Calculated maximum gap near the Fermi level and defect formation energy of point defects in crystals that contain oxygen

The table lists the maximum gap near the Fermi level and defect formation energy of 9 point defects in crystals that contain oxygen, which we calculate with r2SCAN in GPAW.

| crystal | crystal structure | defect | max. gap near the Fermi level (eV) | defect formation energy (eV) |
|---|---|---|---|---|
| SnSiO4 | C222_1 | Sn vacancy, cell of 23 atoms | 1.6 | 11.3 |
| Mg4SiGeO8 | P3m1 | Mg vacancy (site 1 of 2), cell of 27 atoms | 4.3 | 9.2 |
| SrHfFe2O6 | R3 | Sr vacancy, cell of 39 atoms | 0.9 | 7.9 |
| ScAlCu2O4 | P-3m1 | O vacancy (next to 3 Al and 1 Cu), cell of 31 atoms | 2.1 | 5.7 |
| HfGe2SnO8 | Cmm2 | O vacancy (site 2 of 4), cell of 23 atoms | 1.5 | 5.0 |
| Al2O3 | R3m | O vacancy (site 3 of 3), cell of 34 atoms | 4.0 | 1.9 |
| NbAlO4 | I-4m2 | O interstitial, cell of 31 atoms | 2.0 | 1.3 |
| SiGeSn2O8 | C2/m | Ge-on-Sn antisite, cell of 36 atoms | 2.1 | 0.2 |
| TeO2 | P4_12_12 | F interstitial, cell of 25 atoms | 2.1 | -0.4 |

The largest value of the maximum gap near the Fermi level belongs to the Mg vacancy in Mg4SiGeO8 (4.3 eV) and the smallest to the Sr vacancy in SrHfFe2O6 (0.9 eV). We find no clear connection between the defect formation energy and the maximum gap near the Fermi level here. The defect energies refer to neutral defects, with atoms exchanged with the pure elements.